Crystals with the zinc-blende structure, band gaps

For 8 crystals with the zinc-blende structure, band gaps were calculated with LDA (VWN) in FLEUR, and the table gives the results. The structures used here had been relaxed with LDA. Mean atomic mass needs no calculation and is derived from the formula. LDA (VWN) usually gives band gaps below the measured values.

| crystal | mean atomic mass (u) | band gap (eV) |
|---|---|---|
| AlN | 20.49 | 3.24 |
| MgSe | 51.64 | 2.55 |
| AlP | 28.98 | 1.43 |
| AlAs | 50.95 | 1.34 |
| ZnSe | 72.18 | 1.26 |
| BP | 20.89 | 1.15 |
| AlSb | 74.37 | 1.14 |
| CdSe | 95.69 | 0.40 |

- Of all entries, AlN has the largest band gap (3.24 eV) and CdSe the smallest (0.40 eV).
- Broadly, band gap falls as mean atomic mass rises.
- An exception is MgSe. Its mean atomic mass, 51.64 u, is higher than that of BP, 20.89 u, but its band gap, 2.55 eV, is larger than the 1.15 eV of BP.